# Log entry, crystals of space group P-3m1: formation energy, density and volume per atom

We ran PBE+D3(BJ) calculations in VASP on 14 crystals of space group P-3m1 and collected their formation energy, density and volume per atom in the table below. Unlike the other columns, the mean atomic mass is simply worked out from the formula.

```
crystal     formation energy (eV/atom)  density (g/cm³)  volume per atom (Å³)  mean atomic mass (u)
CdI2                             -0.86              5.7                 35.48                122.07
HfPtSe4                          -0.85              8.5                 22.40                114.91
VPt2Te2Se4                       -0.39              8.6                 21.61                112.47
Bi2SeS2                          -0.01              5.6                 33.17                112.21
ReSnSe4                          -0.06              7.7                 22.23                103.47
ZrPbSe4                          -0.68              6.7                 25.48                102.38
MoTeSe                           -0.45              7.7                 21.88                100.84
Sn3Se4S2                         -0.41              5.5                 24.53                 81.79
GeSn3Se6S2                       -0.34              5.6                 23.94                 80.56
GaCuSeS                          -0.20              5.0                 20.48                 61.08
Zn2In2S5                         -0.61              5.0                 19.35                 57.86
ZrHfO4                           -3.30              6.6                 14.01                 55.62
V3Se2S4                          -0.88              4.8                 16.96                 48.78
Al2CuSiO6                        -2.16              3.9                 10.22                 24.16
```

On the whole, the volume per atom goes up as the mean atomic mass goes up. Expect some exceptions. Take VPt2Te2Se4 (mean atomic mass 112.47 u, volume per atom 21.61 Å³) and Sn3Se4S2 (mean atomic mass 81.79 u, volume per atom 24.53 Å³). The first has the higher mean atomic mass, but its volume per atom is smaller, which goes against the trend.

Another case is HfPtSe4 against ZrPbSe4. With 114.91 u, HfPtSe4 has a higher mean atomic mass than ZrPbSe4 with 102.38 u, and still the volume per atom of HfPtSe4, 22.40 Å³, is smaller than that of ZrPbSe4, 25.48 Å³. The mean atomic mass barely differs between VPt2Te2Se4 (112.47 u) and Bi2SeS2 (112.21 u). The volume per atom does: 21.61 Å³ against 33.17 Å³. Of all the entries, CdI2 has the largest volume per atom, at 35.48 Å³, and Al2CuSiO6 has the smallest, at 10.22 Å³.